This section reports the Fermi velocity, formation energy and volume per atom of 8 crystals that contain silver. The values were computed at the PBE+D3(BJ) level using VASP 6.6.1. Unlike the other columns, the mean atomic mass comes from the formula alone.

| crystal | mean Fermi velocity (×10⁵ m/s) | mean atomic mass (u) | formation energy (eV/atom) | volume per atom (Å³) |
|---|---|---|---|---|
| AgAu3 (P-3m1) | 12.70 | 174.7 | −0.0265 | 17.134 |
| InAgSn (half-Heusler) | 9.68 | 113.8 | 0.1327 | 25.806 |
| In3Ag (P-3m1) | 10.24 | 113.1 | 0.0429 | 23.414 |
| LiAg2Bi (Heusler) | 7.85 | 107.9 | −0.1444 | 19.644 |
| LiAlAgAu (F-43m) | 12.17 | 84.7 | −0.2684 | 15.453 |
| InAgSeO (Pmm2) | 4.08 | 79.4 | −0.1627 | 24.801 |
| GaAgSeO (Pmm2) | 5.55 | 68.1 | −0.3534 | 19.439 |
| CuAgF2 (P4/mmm) | 1.74 | 52.4 | −0.7528 | 13.596 |

The Fermi velocity ranges from 1.74 ×10⁵ m/s for CuAgF2 to 12.70 ×10⁵ m/s for AgAu3. Where the Fermi velocity is higher, the mean atomic mass is mostly higher too. LiAlAgAu and InAgSn run against this tendency. LiAlAgAu has the higher Fermi velocity (12.17 ×10⁵ m/s against 9.68 ×10⁵ m/s), yet its mean atomic mass is lower (84.7 u against 113.8 u).